# Calculated Debye temperature, mean nearest-neighbour distance, elastic constant C44 and Young's modulus for crystals with the Heusler structure

We calculated the Debye temperature, mean nearest-neighbour distance, elastic constant C44 and Young's modulus of 9 crystals with the Heusler structure with MACE-MPA-0, using MACE 0.3.16, and the results are collected in the table.

```
crystal  elastic Debye temperature (K)  mean nearest-neighbour distance (Å)  C44 (GPa)  Young's modulus (GPa)
CoRu2Sn                          358.8                                 2.67     113.50                 198.48
Al2RhRu                          579.3                                 2.60     131.43                 341.68
Ca2LiGa                          314.6                                 3.24      26.43                  47.84
VAlCo2                           397.7                                 2.49     114.72                 137.96
AlOs2Mo                          342.8                                 2.64     123.94                 248.33
TbZn2Ga                          100.2                                 2.88       2.59                  14.36
NbWMo2                           422.2                                 2.77      90.65                 325.55
Al2CoPt                          297.4                                 2.57      91.62                 117.85
Li2LaIn                          317.1                                 3.06      36.45                  89.03
```

The largest mean nearest-neighbour distance in the table belongs to Ca2LiGa, at 3.24 Å, and the smallest to VAlCo2, at 2.49 Å. If we compare the mean nearest-neighbour distance with the elastic constant C44, the one generally rises as the other falls, though not in every case.

The tendency does not always hold. For Al2RhRu the mean nearest-neighbour distance is 2.60 Å, for VAlCo2 it is 2.49 Å. The elastic constant C44 of Al2RhRu is 131.43 GPa, which is higher than the 114.72 GPa of VAlCo2. Likewise, when we compare AlOs2Mo with Al2CoPt, AlOs2Mo has the larger mean nearest-neighbour distance of the two, at 2.64 Å versus 2.57 Å, whereas its elastic constant C44, 123.94 GPa, is higher than that of Al2CoPt, which is 91.62 GPa.